**Calculated mean nearest-neighbour distance and elastic constant C33 of crystals of space group P4/nmm**

Below are calculated values of mean nearest-neighbour distance and elastic constant C33 for 7 crystals of space group P4/nmm. The calculations used SevenNet-l3i5+D3(BJ) in SevenNet.

| crystal | mean nearest-neighbour distance (Å) | C33 (GPa) |
|---|---|---|
| LaBiTe2O | 2.73 | 61.4 |
| BaHgAsF | 2.75 | 51.7 |
| ZnSnO2 | 2.08 | 48.7 |
| Na2InH4IO4 | 1.45 | 46.3 |
| Na2InH4BrO4 | 1.43 | 45.2 |
| RbTlO | 2.38 | 33.1 |
| Na2InH4O4F | 1.37 | 30.0 |

The mean nearest-neighbour distance ranges from 1.37 Å for Na2InH4O4F to 2.75 Å for BaHgAsF. A higher elastic constant C33 usually goes with a larger mean nearest-neighbour distance here. This is a tendency, not a strict rule. Na2InH4IO4 has a higher elastic constant C33 than RbTlO, at 46.3 GPa against 33.1 GPa. Yet its mean nearest-neighbour distance is smaller, at 1.45 Å against 2.38 Å.